The table below lists the maximum zone-centre phonon frequency without LO shift, minimum optical phonon frequency and shear modulus of 14 crystals of space group Pm, all calculated with SevenNet-l3i5 in SevenNet.

| crystal | max. phonon at Γ, no LO shift (cm⁻¹) | min. optical phonon at Γ (cm⁻¹) | shear modulus (GPa) |
|---|---|---|---|
| Al3BiO6 | 1082.63 | 41.49 | 28.3 |
| Zr4CoPt3Si4 | 354.39 | 80.13 | 60.8 |
| Cu4AgPt | 235.32 | 48.38 | 41.4 |
| Al8As3P5 | 410.36 | 66.54 | 37.2 |
| NbCo3Ru3Mo | 243.18 | 65.10 | 41.8 |
| Ni6Ru2Si3Ge | 392.94 | 86.97 | 46.5 |
| Zn2Hg2Se3S | 267.11 | 20.83 | 16.3 |
| Ni3PtSiGe3 | 315.36 | 85.75 | 40.3 |
| ZnCdCu2O4 | 524.05 | 45.56 | 15.2 |
| Ti4PtSi3 | 382.11 | 93.33 | 54.9 |
| CoNi2PtSi4 | 382.85 | 94.84 | 50.2 |
| BaZnSeO | 529.90 | 23.52 | 11.1 |
| TaCo3Ru3Mo | 240.37 | 58.49 | 42.0 |
| Mn2FeCoB4 | 657.47 | 163.84 | 95.9 |

Sorting the table by shear modulus shows the minimum optical phonon frequency mostly rising with it, so crystals with a higher shear modulus usually have a higher minimum optical phonon frequency. One exception to this is TaCo3Ru3Mo, which has a higher shear modulus than Ni3PtSiGe3 (42.0 GPa against 40.3 GPa), yet its minimum optical phonon frequency of 58.49 cm⁻¹ is lower than the 85.75 cm⁻¹ of Ni3PtSiGe3.